### Formation energy, density and effective hole mass of crystals that contain tin: calculated values

I calculated the formation energy, density and effective hole mass of 13 crystals that contain tin with PBE, using VASP, and the values are collected below.

```
crystal,structure,formation energy (eV/atom),density (g/cm³),hole mass (mₑ)
Sn2Pb4Sb2O13,Imm2,-1.485,8.191,3.190
SnSiO4,Cmmm,-1.995,5.708,1.409
SiGe2SnO8,Immm,-1.800,5.776,1.397
SnSiO4,C222_1,-2.049,3.344,4.090
Zn4SnS5,R3m,-0.694,4.181,1.011
Ge3SnBi4O14,R-3m,-1.438,8.233,2.468
K2SnI6,P4/mnc,-0.970,4.015,1.070
Mg2SiSnP4,I-4,-0.380,2.845,0.381
BaTiSnPbO6,Imm2,-2.242,6.660,1.044
CsSnPbCl5,Fmmm,-1.371,4.035,2.048
GeSnC14,P-42m,1.013,4.867,0.367
MgCd2SnSe4,Pmm2,-0.627,4.201,0.790
ZnSn2O3,Cm,-1.223,5.671,1.112
```

Broadly, the formation energy falls as the effective hole mass rises across the table, though not in every case. This does not hold for Ge3SnBi4O14 and BaTiSnPbO6. With 2.468 mₑ against 1.044 mₑ, Ge3SnBi4O14 has the larger effective hole mass, yet its formation energy is higher: −1.438 eV/atom against −2.242 eV/atom. The highest formation energy I found is that of GeSnC14 (1.013 eV/atom). The lowest formation energy is that of BaTiSnPbO6 (−2.242 eV/atom). The 7 crystals that contain oxygen have a mean formation energy of −1.747 eV/atom, the others one of −0.505 eV/atom.